### Effective electron mass and minimum direct gap in a set of crystals that contain phosphorus

This table covers effective electron mass and minimum direct gap for 10 crystals that contain phosphorus. The numbers come from calculations. They were run in CP2K 2026.2 with PBE. The crystal structures were relaxed beforehand with LDA. The atomic mass column needs no calculation. The formula fixes it.

```
crystal,structure,electron mass (mₑ),mean atomic mass (u),minimum direct gap (eV)
GaIn2AsP2,Imm2,0.05,72.7,0.697
In2BAsP2,Imm2,0.29,62.9,0.731
GaIn5P6,Pm,0.07,69.1,0.775
Al5SbAs3P,R3m,0.33,51.2,0.804
LuZn3As2P,P-6m2,0.11,78.8,0.858
Al2Ga2In3P7,R3m,0.13,53.9,1.059
AlIn2AsP2,Imm2,0.09,65.6,1.192
Ga2AsP,Pm,0.09,61.3,1.196
Al2AsP,R3m,0.32,40.0,2.224
LaPO4,Cmcm,0.62,39.0,4.857
```

The mean atomic mass and the minimum direct gap tend to move in opposite directions. A higher mean atomic mass usually comes with a smaller minimum direct gap. Not every pair fits. LuZn3As2P has the higher mean atomic mass, 78.8 u compared with 62.9 u for In2BAsP2. Its minimum direct gap, 0.858 eV, is larger than the 0.731 eV of In2BAsP2. AlIn2AsP2 and Al5SbAs3P likewise go against the tendency. The mean atomic mass of AlIn2AsP2 is 65.6 u, and that of Al5SbAs3P is 51.2 u. The higher mean atomic mass belongs to AlIn2AsP2. Even so, AlIn2AsP2 has the larger minimum direct gap. Its value is 1.192 eV, compared with 0.804 eV for Al5SbAs3P. Group the crystals by whether they contain arsenic. The 7 that do average 1.100 eV in minimum direct gap. The others average 2.230 eV. Among these crystals, LaPO4 has the largest minimum direct gap. GaIn2AsP2 has the smallest one.